### Change in volume per atom and distance to the site's neighbours for a set of point defects in crystals that contain silicon

For 14 point defects in crystals that contain silicon, the change in volume per atom and distance to the site's neighbours were calculated with r2SCAN in VASP 6.6.1, and the results are collected in the table.

| crystal | crystal structure | defect | change in volume (%) | mean distance to neighbours (Å) |
|---|---|---|---|---|
| SiGe3C4 | P-43m | Bi-doped, cell of 32 atoms | 4.62 | 2.27 |
| Si5Ge7 | Cm | 6.67% In | 1.58 | 2.55 |
| SiGe2C | R3m | 25% S | 8.81 | 2.16 |
| SrSi2 | P4_132 | 12.5% Ba | 1.38 | 3.34 |
| Ti3IrSi4 | Pm | 12.5% Ga | 0.93 | 2.64 |
| Si5GeSn4 | Cm | 12.5% Sb | 0.48 | 2.66 |
| Si6Ge | R3m | C-doped, cell of 42 atoms | −3.12 | 2.00 |
| NiSi | Pmmn | 6.25% Al | 0.29 | 2.42 |
| Si2GeSn | P3m1 | 25% Bi | 2.46 | 2.76 |
| Ti3TaSi4 | Pmmm | Zr-doped, cell of 32 atoms | 1.68 | 2.87 |
| Si | C2/m | 12.5% Ga | 2.14 | 2.50 |
| TiNbSi4 | C2/m | 25% W | −0.70 | 2.67 |
| WSi2 | P6_222 | V-doped, cell of 27 atoms | −0.69 | 2.58 |
| Si3C | P3m1 | As-doped, cell of 36 atoms | 0.65 | 2.03 |

Of the crystals in the table, SrSi2 with 12.5% Ba has the largest distance to the site's neighbours at 3.34 Å, and C-doped Si6Ge has the smallest, at 2.00 Å. In this table, the change in volume per atom and the distance to the site's neighbours show no clear relation to each other. The 3 crystals that contain carbon have a mean distance to the site's neighbours of 2.15 Å, compared with 2.64 Å for the others.